## Density and volume per atom of crystals of space group C2/m

We calculated the density and volume per atom of 9 crystals of space group C2/m with PET-MAD-S 1.6, using UPET, and collect the values below.

| crystal | density (g/cm³) | volume per atom (Å³) |
|---|---|---|
| Te | 6.5 | 32.46 |
| IrTe2 | 10.2 | 24.40 |
| Pb2BiPS6 | 6.0 | 23.37 |
| Rh3Te4 | 8.7 | 22.41 |
| TiAl | 3.8 | 16.20 |
| V2W3 | 14.4 | 15.05 |
| TaNb3V2C6 | 8.3 | 10.55 |
| HfMo3N4 | 10.3 | 10.50 |
| AlGaO3 | 4.9 | 9.85 |

The volume per atom is largest for Te at 32.46 Å³ and smallest for AlGaO3 at 9.85 Å³. Sorting the crystals by volume per atom gives no recognizable pattern in the density. Density follows directly from two quantities: mean atomic mass and volume per atom. Their ratio, in u per Å³, times 1.6605 is the density in g/cm³. Averaged over the 3 crystals that contain tellurium, the volume per atom is 26.42 Å³. The remaining crystals average 14.25 Å³.